The following table brings together 9 point defects in crystals that contain lithium, with change in volume per atom and gap between filled and empty levels for each, as calculated with PBEsol in the unnamed program.

```
crystal      crystal structure                      defect  change in volume (%)  gap between filled and empty levels (eV)
LiVMnO4                   Cmcm                     6.25% N                −1.427                                     0.045
LiF                  rock salt  Zn-doped, cell of 54 atoms                 4.004                                     0.396
LiNbO3                     R3c                    7.14% Te                 0.304                                     0.109
LiTaO3                     R3c  Si-doped, cell of 40 atoms                 3.770                                     0.312
Li2AlGaO4               C222_1  Ag-doped, cell of 32 atoms                 3.423                                     2.364
Li2TaNbO6                   R3   W-doped, cell of 40 atoms                −0.154                                     0.000
Li3BiO4                   P2/c                     4.17% F                 1.098                                     0.000
LiAl10CuO16               P2/m  Zn-doped, cell of 28 atoms                 1.135                                     0.270
NaLiNb2O6                   R3   H-doped, cell of 40 atoms                −0.105                                     0.000
```

- At one end of the range stands Zn-doped LiF, whose change in volume per atom of 4.004 % is the largest here. At the other end is LiVMnO4 with 6.25% N, with −1.427 %.
- Broadly speaking, a larger change in volume per atom goes hand in hand with a larger gap between filled and empty levels in this table.
- Not every crystal follows suit. Although Li3BiO4 with 4.17% F exceeds LiVMnO4 with 6.25% N in change in volume per atom, with 1.098 % against −1.427 %, its gap between filled and empty levels of 0.000 eV is smaller than that of LiVMnO4 with 6.25% N, which is 0.045 eV.
- A mean change in volume per atom of 0.015 % for the 3 crystals that contain niobium stands against 2.000 % for all the others.